## Crystals that contain silicon, mean nearest-neighbour distance and density

I ran PET-OMat-S calculations in UPET for 9 crystals that contain silicon, and the table collects their mean nearest-neighbour distance and density. I took the mean atomic mass straight from the formula, not from the calculations.

| crystal | structure | mean nearest-neighbour distance (Å) | mean atomic mass (u) | density (g/cm³) |
|---|---|---|---|---|
| HfTiW2Si4 | Pmm2 | 2.59 | 88.30 | 9.3 |
| NbW3Si7Ge | Cm | 2.64 | 76.14 | 8.9 |
| Fe6Si3SnPb2 | P3m1 | 2.45 | 79.37 | 8.4 |
| YRh2Si2 | I4/mmm | 2.54 | 70.18 | 7.1 |
| LaMnSi | P4/nmm | 2.63 | 73.98 | 5.9 |
| ZrTi3Si4Ge4 | C2 | 2.60 | 53.14 | 5.6 |
| Si3Ge2 | Imm2 | 2.40 | 45.90 | 3.5 |
| MgSiN2 | Pna2_1 | 1.84 | 20.10 | 3.1 |
| Si7C | Cm | 2.14 | 26.08 | 2.5 |

The highest density in the table belongs to HfTiW2Si4 (9.3 g/cm³), the lowest to Si7C (2.5 g/cm³). I see a general tendency for a higher mean atomic mass to go with a higher density. Fe6Si3SnPb2 does not fit the trend. Compared with NbW3Si7Ge, its mean atomic mass is higher (79.37 u against 76.14 u), while its density is lower (8.4 g/cm³ against 8.9 g/cm³). Although the atoms of Fe6Si3SnPb2 are heavier than those of NbW3Si7Ge, Fe6Si3SnPb2 has the lower density, because its volume per atom is larger (15.7 Å³ against 14.2 Å³). Since density is mean atomic mass divided by volume per atom, this fully accounts for it.